The table that follows gathers 13 crystals of four elements together with their density, minimum direct gap and mean nearest-neighbour distance. The values are not measured but calculated, with r2SCAN+rVV10 as implemented in VASP. Unlike the other columns, the mean atomic mass requires no calculation of the kind described here, since it is fixed by the formula.

| crystal | structure | density (g/cm³) | mean atomic mass (u) | minimum direct gap (eV) | mean nearest-neighbour distance (Å) |
|---|---|---|---|---|---|
| ScAl2BiO6 | I-42m | 6.7 | 40.39 | 3.2 | 1.963 |
| K2TaNbO6 | P4/mmm | 5.8 | 44.80 | 2.3 | 2.164 |
| YScAlN3 | Imm2 | 4.9 | 33.81 | 1.5 | 2.155 |
| Ni2P2Se3S3 | R3 | 4.3 | 51.24 | 1.3 | 2.183 |
| MgGeSn2N4 | C2 | 5.6 | 48.80 | 1.3 | 2.013 |
| Sn4TeSeS2 | Pm | 5.6 | 93.19 | 0.9 | 2.682 |
| Al2Ga2B3As7 | I-4m2 | 4.8 | 53.59 | 0.9 | 2.250 |
| W2Mo2Te5Se3 | P3m1 | 8.4 | 119.54 | 0.8 | 2.635 |
| Mo2TeSe2S | P3m1 | 6.7 | 84.92 | 0.7 | 2.527 |
| AlGa2P2N | Imm2 | 4.1 | 40.40 | 0.7 | 2.158 |
| W4TeSe5S2 | P3m1 | 8.9 | 110.16 | 0.5 | 2.517 |
| Bi3SbTe4Se2 | Pm | 7.2 | 141.70 | 0.4 | 3.014 |
| CdHgSeS | P3m1 | 6.5 | 106.01 | 0.2 | 2.573 |

Of the crystals in the table, Bi3SbTe4Se2 has the largest mean nearest-neighbour distance, 3.014 Å, and ScAl2BiO6 the smallest, 1.963 Å. There is a tendency, though not a strict one, for the mean atomic mass to increase with the mean nearest-neighbour distance. I note an exception in Sn4TeSeS2 and W4TeSe5S2. Although Sn4TeSeS2 has a larger mean nearest-neighbour distance (2.682 Å) than W4TeSe5S2 (2.517 Å), its mean atomic mass of 93.19 u is lower than the 110.16 u found for W4TeSe5S2.